### Crystals of three elements and their calculated mean nearest-neighbour distance and density

Calculated mean nearest-neighbour distance and density for 9 crystals of three elements are given in the table. The calculations used MACE-MPA-0 as implemented in MACE. The mean atomic mass follows from the formula alone and was not calculated.

```
crystal	structure	mean atomic mass (u)	mean nearest-neighbour distance (Å)	density (g/cm³)
CoAgW2	Pmmm	133.6	2.6130	15.10
NiIr3Si8	Pmmm	71.7	2.4136	7.89
LiIn2Cu3	P6_3/mmc	71.2	2.5567	6.31
Ga4As3P	I-42m	66.8	2.4232	4.85
Hf3NbO8	P4/mmm	63.0	2.1843	9.67
DyAlO3	R-3c	47.5	1.9713	7.67
TaAl3O7	C222_1	34.0	1.8787	5.43
Ti3GeO8	C222	28.7	1.9296	4.12
CrMoB8	C2/m	23.4	1.8434	4.82
```

As a rule, though not without exceptions, a higher density goes together with a higher mean atomic mass in this table. This does not hold for Hf3NbO8 and LiIn2Cu3. Although the density of Hf3NbO8 is higher (9.67 g/cm³ compared with 6.31 g/cm³), its mean atomic mass is lower (63.0 u compared with 71.2 u). Since density is the mean atomic mass divided by the volume per atom, LiIn2Cu3 can be less dense than Hf3NbO8 while having heavier atoms. This is the case here because each atom of LiIn2Cu3 occupies more volume, 18.74 Å³ compared with 10.82 Å³. Ti3GeO8 shows the lowest density (4.12 g/cm³), and CoAgW2 the highest (15.10 g/cm³).